### Results on ionisation energy, electron affinity and band gap for films that contain oxygen

The table below lists the ionisation energy, electron affinity and band gap of 15 films that contain oxygen, as calculated with RPBE in GPAW 26.7.0. The geometries were not relaxed in the present calculations. They had been relaxed earlier with PBEsol.

```
crystal         crystal structure                    film  ionisation energy (eV)  electron affinity (eV)  band gap (eV)
CdO(110)              zinc blende                  10.8 Å                   5.553                   5.052          0.501
GeO2(001)                    Pbcn                   4.8 Å                   8.154                   4.588          3.566
ZrSO(001)                   P2_13                   5.7 Å                   5.434                   3.121          2.312
AgIO4(100)                  I-42m                   7.8 Å                   6.378                   5.912          0.466
Ta2O5(010)                   Pmmn                  19.5 Å                   5.461                   4.683          0.777
Ti2SeO3(001)                    –  9 Å, Se at the surface                   6.491                   4.891          1.600
Ti2SO3(001)                     –   9 Å, S at the surface                   7.050                   5.112          1.938
Al2O3(0001)                  R-3c                  13.0 Å                   6.381                   1.532          4.849
HfTiO4(010)              P2_12_12                  10.1 Å                   6.626                   3.797          2.829
Li2GeO3(110)               Cmc2_1                   9.5 Å                   5.525                   2.001          3.523
TiGeO4(010)                  Cmmm                  12.9 Å                   7.615                   6.170          1.446
MgWO4(110)               I4_1/amd                   9.5 Å                   7.120                   3.112          4.008
TiO2(001)                       –   9 Å, O at the surface                   6.406                   3.847          2.558
AlInCu2O4(010)               C2/m                   6.1 Å                   4.438                   3.960          0.478
ZrO2(100)                P4_2/nmc                   9.0 Å                   5.110                   2.186          2.925
```

In general, the larger the electron affinity, the smaller the band gap, with some exceptions. One departure from the trend concerns Ti2SO3(001) and AlInCu2O4(010). With an electron affinity of 5.112 eV, Ti2SO3(001) lies above AlInCu2O4(010) at 3.960 eV, but its band gap, 1.938 eV, is larger than that of AlInCu2O4(010), 0.478 eV.